This record gives calculated volume per atom, transverse speed of sound, Young's modulus and longitudinal speed of sound for 10 crystals with the cubic perovskite structure that contain fluorine. The calculations were run in UPET with PET-OMat-S.

| crystal | volume per atom (Å³) | transverse speed of sound (km/s) | Young's modulus (GPa) | longitudinal speed of sound (km/s) |
|---|---|---|---|---|
| KNiF3 | 13.5 | 3.21 | 100.41 | 5.77 |
| KCaF3 | 18.0 | 3.16 | 64.33 | 5.70 |
| KMnF3 | 15.5 | 2.95 | 73.36 | 5.51 |
| RbCaF3 | 18.4 | 2.81 | 66.12 | 5.00 |
| CsCaF3 | 19.2 | 2.61 | 68.11 | 4.58 |
| CsMnF3 | 17.0 | 2.46 | 74.18 | 4.48 |
| KPdF3 | 15.9 | 2.26 | 58.47 | 4.79 |
| CaTlF3 | 18.4 | 2.09 | 61.43 | 3.87 |
| KSnF3 | 21.1 | 2.05 | 38.41 | 4.27 |
| CsSnF3 | 22.2 | 1.92 | 44.84 | 3.72 |

The largest volume per atom in the table belonged to CsSnF3, at 22.2 Å³, and the smallest to KNiF3, at 13.5 Å³. As a rule, where the volume per atom was larger, the longitudinal speed of sound was lower. RbCaF3 and CsMnF3 went against this trend. RbCaF3 had the larger volume per atom of the two (18.4 Å³ against 17.0 Å³), yet its longitudinal speed of sound was higher: 5.00 km/s against 4.48 km/s. The tendency also failed for KCaF3 compared with KPdF3. The volume per atom was larger for KCaF3, at 18.0 Å³ against 15.9 Å³ for KPdF3, and yet the longitudinal speed of sound of KCaF3, at 5.70 km/s, was higher than the 4.79 km/s of KPdF3. Replacing one element by the next one down its group raised the volume per atom each time (KCaF3 18.0 Å³, RbCaF3 18.4 Å³, CsCaF3 19.2 Å³).